# Calculated substitution energy, change in volume per atom and maximum atomic spin moment of point defects in crystals that contain tin

The following values of substitution energy, change in volume per atom and maximum atomic spin moment for 9 point defects in crystals that contain tin are calculated, not measured. The calculations used r2SCAN+D3(BJ) as implemented in the unnamed plane-wave code.

\begin{tabular}{lrrrrr}
\hline
crystal & crystal structure & defect & substitution energy (eV) & change in volume (\%) & max. spin moment of an atom (μB) \\
\hline
ZrSnS4 & P-3m1 & V-doped, cell of 24 atoms & 3.08 & -2.65 & 1.118 \\
CdSn2O3 & C2/m & N-doped, cell of 36 atoms & 3.64 & 1.23 & 0.119 \\
Pt2Sn3S10 & C2/m & As-doped, cell of 45 atoms & 2.25 & -0.61 & 0.328 \\
SnS2 & Fd-3m & Re-doped, cell of 24 atoms & 0.67 & -1.07 & 1.829 \\
HfSnS4 & P-3m1 & V-doped, cell of 24 atoms & -0.57 & -2.70 & 1.071 \\
MgSnO2 & Pm & In-doped, cell of 24 atoms & 3.55 & 0.80 & 0.079 \\
Cu2ZnSnSe4 & I-42m & Re-doped, cell of 40 atoms & 2.28 & -1.44 & 0.601 \\
SnSeS & P3m1 & N-doped, cell of 36 atoms & 3.15 & -1.13 & 0.737 \\
Sn4Se7S & P3m1 & Sb-doped, cell of 36 atoms & 1.92 & -0.50 & 0.204 \\
\hline
\end{tabular}

As a rule, though not always, a larger change in volume per atom comes with a smaller maximum atomic spin moment. Compare Re-doped SnS2 and V-doped HfSnS4: the change in volume per atom is larger for Re-doped SnS2 (-1.07 % as opposed to -2.70 %), yet the maximum atomic spin moment of Re-doped SnS2 is larger, at 1.829 μB against 1.071 μB. The maximum atomic spin moment ranges from 0.079 μB for In-doped MgSnO2 to 1.829 μB for Re-doped SnS2.

The defects are neutral, and their energies are for atoms exchanged with the pure elements.